### Maximum gap near the Fermi level and defect formation energy for lithium interstitials

Quantum ESPRESSO calculations with PBEsol gave the maximum gap near the Fermi level and defect formation energy of the 12 lithium interstitials tabulated below.

```
crystal  crystal structure                                                                      defect  max. gap near the Fermi level (eV)  defect formation energy (eV)
K2S           antifluorite                                           Li interstitial, cell of 25 atoms                                2.05                         1.215
TiO2              P4_2/mnm  Li interstitial, −1.2% biaxial strain in the (001) plane, cell of 25 atoms                                2.11                        -1.060
Mg4ZnO5               R-3m                                           Li interstitial, cell of 41 atoms                                3.22                         3.348
TaSbO5                Amm2                                           Li interstitial, cell of 29 atoms                                1.27                        -2.506
BaTiO3                P4mm                                           Li interstitial, cell of 31 atoms                                2.07                         0.571
Zn2GeO4              I-42d                                           Li interstitial, cell of 29 atoms                                1.88                        -0.041
LaYCl6                 P-6                                           Li interstitial, cell of 25 atoms                                4.16                        -0.007
LaTaO4                C2/c                                           Li interstitial, cell of 25 atoms                                3.83                         0.790
GaAlP2                 R3m                                           Li interstitial, cell of 33 atoms                                1.33                         0.325
Al2O3                 R-3c                                           Li interstitial, cell of 41 atoms                                6.05                         3.910
TiGeO4                Cmmm                                           Li interstitial, cell of 25 atoms                                1.60                        -1.174
Sn2SeS3               Imm2                                           Li interstitial, cell of 25 atoms                                0.26                        -1.875
```

The Li interstitial in Al2O3 has the highest defect formation energy in the table (3.910 eV), the Li interstitial in TaSbO5 the lowest defect formation energy (-2.506 eV). A higher defect formation energy tends to go with a larger maximum gap near the Fermi level. The Li interstitial in K2S is an exception: its defect formation energy is higher than that of the Li interstitial in LaYCl6 (1.215 eV against -0.007 eV), yet its maximum gap near the Fermi level is smaller (2.05 eV against 4.16 eV). The Li interstitial in GaAlP2 is also an exception: its defect formation energy is higher than that of the Li interstitial in TiO2 (0.325 eV against -1.060 eV), yet its maximum gap near the Fermi level, 1.33 eV, is smaller than the 2.11 eV of the Li interstitial in TiO2.

The energies given are for neutral defects, taking the pure elements as the source and sink of exchanged atoms.